Data on sheets that contain tungsten: mean nearest-neighbour distance and electron affinity

For 8 sheets that contain tungsten, the mean nearest-neighbour distance and electron affinity given here were obtained from r2SCAN+D3(BJ) calculations carried out with the unnamed code.

| crystal | form | mean nearest-neighbour distance (Å) | electron affinity (eV) |
|---|---|---|---|
| HfW2O8 | 3 layers | 1.79 | 5.1 |
| WMoO4 | 5 layers | 2.02 | 5.5 |
| Cu2WS4 | 3 layers | 2.25 | 4.2 |
| WMo2S6 | single layer | 2.40 | 4.4 |
| WS2 | single layer | 2.41 | 4.0 |
| WSeS | 3 layers | 2.44 | 3.9 |
| WMoTe2S2 | single layer | 2.51 | 4.0 |
| WTeSe | 2 layers | 2.60 | 3.6 |

In general, a larger mean nearest-neighbour distance goes along with a smaller electron affinity in this set. This is not without exceptions. WMoO4, whose mean nearest-neighbour distance of 2.02 Å is larger than that of HfW2O8 (1.79 Å), has an electron affinity of 5.5 eV, which is larger than the 5.1 eV of HfW2O8. Of all the crystals in the table, WTeSe shows the largest mean nearest-neighbour distance (2.60 Å) and HfW2O8 the smallest (1.79 Å).